**Results for crystals that contain sulfur: shear modulus and bulk modulus**

The table below lists the shear modulus and bulk modulus of 15 crystals that contain sulfur, which I calculated with SevenNet-l3i5 in SevenNet. One column differs from the others: the mean atomic mass is given by the formula, not by the calculations.

```
crystal     structure  mean atomic mass (u)  shear modulus (GPa)  bulk modulus (GPa)
NbSF2          P4/mmm                    41                   39                  96
Ge6Se5S          P2/m                    72                   33                  56
Mg2TeS         P4/mmm                    52                   31                  55
Li2NbVS6          R-3                    35                   30                  57
LiInS2       I4_1/amd                    46                   30                  48
GaCuSeS            Cc                    61                   26                  67
LiSiBS4           I-4                    25                   25                  43
ZrSnS4             Pc                    56                   23                  52
MnCoS           P-43m                    49                   23                 159
LiScTaS4         P2/m                    52                   22                  43
Ge2TeS3          R-3m                    62                   17                  42
TlBiSeS          C2/m                   131                   16                  36
Cd2Hg2SeS3         Cm                   100                   14                  50
Cd4TeSeS2        P3m1                    90                   13                  45
Ba2SO5           C2/m                    48                   11                  34
```

The bulk modulus ranges from 34 GPa for Ba2SO5 up to 159 GPa for MnCoS. Broadly, I see shear modulus and bulk modulus rising and falling together here, in the sense that a higher shear modulus tends to come with a higher bulk modulus. Compare Mg2TeS and MnCoS. The shear modulus is 31 GPa for Mg2TeS and 23 GPa for MnCoS, the bulk modulus 55 GPa and 159 GPa. Here the crystal with the higher shear modulus has the lower bulk modulus, contrary to the trend.